# Calculated density, volume per atom and band gap for crystals that contain iodine

We calculate the density, volume per atom and band gap of 11 crystals that contain iodine with PBE, running Quantum ESPRESSO 7.5, and collect the results in this table. Unlike the other columns, the mean atomic mass follows from the formula rather than from the calculations.

```
crystal              density (g/cm³)  mean atomic mass (u)  volume per atom (Å³)  band gap (eV)
InAgIN (I2_12_12_1)             6.02                  90.9                 25.06            0.0
K2GaAuI6 (P4/mmm)               4.67                 110.6                 39.37            0.0
K2AlAuI6 (P4/mmm)               4.48                 106.4                 39.45            0.0
Na2CaIN (P4/mmm)                3.22                  45.4                 23.37            0.0
CsGeI3 (R3m)                    4.31                 117.2                 45.21            1.0
K3IO (Pm-3m)                    2.78                  52.0                 31.03            1.0
KSn2I5 (I4/mcm)                 4.64                 113.9                 40.72            1.5
Na3SI (Pm-3m)                   2.50                  45.6                 30.31            2.5
Na3LiI4 (Pm-3m)                 3.65                  72.9                 33.18            3.7
CsLi2I3 (Immm)                  3.84                  87.9                 38.05            3.7
BaSrI2F2 (Imma)                 4.58                  86.1                 31.25            4.3
```

InAgIN has the highest density in the table, at 6.02 g/cm³, and Na3SI has the lowest, at 2.50 g/cm³. Crystals with a higher mean atomic mass mostly have a higher density as well. CsGeI3 and InAgIN run against this tendency: CsGeI3 has the higher mean atomic mass (117.2 u against 90.9 u), yet its density is lower (4.31 g/cm³ against 6.02 g/cm³). More room per atom explains why CsGeI3 falls below InAgIN in density even with heavier atoms: the volume per atom is 45.21 Å³ for CsGeI3 and 25.06 Å³ for InAgIN. For the 3 crystals that contain sodium, the density averages 3.12 g/cm³, compared with 4.42 g/cm³ for the rest.